We report the transverse speed of sound and minimum optical phonon frequency of 12 crystals of three elements. Each value was calculated with PBEsol, as implemented in VASP.

| crystal | structure | transverse speed of sound (km/s) | min. optical phonon at Γ (cm⁻¹) |
|---|---|---|---|
| HgPbSe2 | P4/mmm | 1.54 | 24.04 |
| AgInTe2 | I-42d | 1.55 | 30.61 |
| AgAsS | Pnma | 1.61 | 19.98 |
| ZnCd2Te3 | Imm2 | 1.69 | 33.61 |
| Ba2Nb2O7 | C2/m | 1.89 | 58.36 |
| TiCuAg | P3m1 | 1.91 | 75.09 |
| Mg2Pt3O8 | R-3m | 2.28 | 134.24 |
| Ni2AsP | P-6m2 | 2.82 | 111.29 |
| HfTaSi | Ima2 | 3.12 | 109.43 |
| GaInO2 | R-3m | 3.24 | 59.69 |
| Sc3BiO6 | R3 | 3.42 | 127.26 |
| Cr6CdGe | Pm-3 | 3.53 | 114.99 |

Crystals with a higher minimum optical phonon frequency tend to have a higher transverse speed of sound as well. Compared with GaInO2, Mg2Pt3O8 has a higher minimum optical phonon frequency (134.24 cm⁻¹ against 59.69 cm⁻¹) but a lower transverse speed of sound (2.28 km/s against 3.24 km/s), contrary to the trend. The minimum optical phonon frequency spans from 19.98 cm⁻¹ for AgAsS to 134.24 cm⁻¹ for Mg2Pt3O8.